A data brief on crystals that contain titanium: c-axis phonon-limited resistivity at 300 K, Fermi velocity and basal-plane product of resistivity and mean free path

The c-axis phonon-limited resistivity at 300 K, Fermi velocity and basal-plane product of resistivity and mean free path shown for the following 11 crystals that contain titanium were obtained by calculation, with PBEsol as the method and the unnamed code as the code.

```
crystal           c-axis phonon-limited resistivity at 300 K (μΩ cm)  mean Fermi velocity (×10⁵ m/s)  basal-plane product of resistivity and mean free path (×10⁻¹⁶ Ω m²)
Ti2InN (R3m)                                                   70.72                            2.59                                                               15.191
TiTaGe2 (R-3m)                                                 56.05                            4.09                                                               12.729
Ti2Cd (I4/mmm)                                                 37.23                            2.87                                                               13.853
ZrTiC (R3m)                                                    36.63                            3.31                                                               12.811
Ti2AlN (R3m)                                                   33.55                            3.48                                                               12.771
TiNbAl2 (I4/mmm)                                               23.99                            3.95                                                               10.956
Ti2CN (R3m)                                                    16.37                            4.05                                                               12.444
TiTaC2 (P-4m2)                                                 15.18                            5.51                                                               12.721
TiAl2Ni (P4/mmm)                                               15.08                            3.80                                                               11.615
TiVB2 (P4/mmm)                                                  7.43                            5.87                                                                8.573
TiW3 (P4/mmm)                                                   6.76                            6.07                                                                6.675
```

The highest Fermi velocity in the table belongs to TiW3, at 6.07 ×10⁵ m/s, and the lowest to Ti2InN, at 2.59 ×10⁵ m/s. On the whole, the basal-plane product of resistivity and mean free path and the Fermi velocity move in opposite directions: a larger basal-plane product of resistivity and mean free path mostly goes with a lower Fermi velocity. Compare TiTaGe2 with TiAl2Ni: the basal-plane product of resistivity and mean free path is 12.729 ×10⁻¹⁶ Ω m² for TiTaGe2 and 11.615 ×10⁻¹⁶ Ω m² for TiAl2Ni, so TiTaGe2 has the larger basal-plane product of resistivity and mean free path. Its Fermi velocity, however, is higher, 4.09 ×10⁵ m/s against 3.80 ×10⁵ m/s. Of the crystals listed, 3 contain nitrogen. Their mean Fermi velocity is 3.37 ×10⁵ m/s, compared with 4.43 ×10⁵ m/s for the others.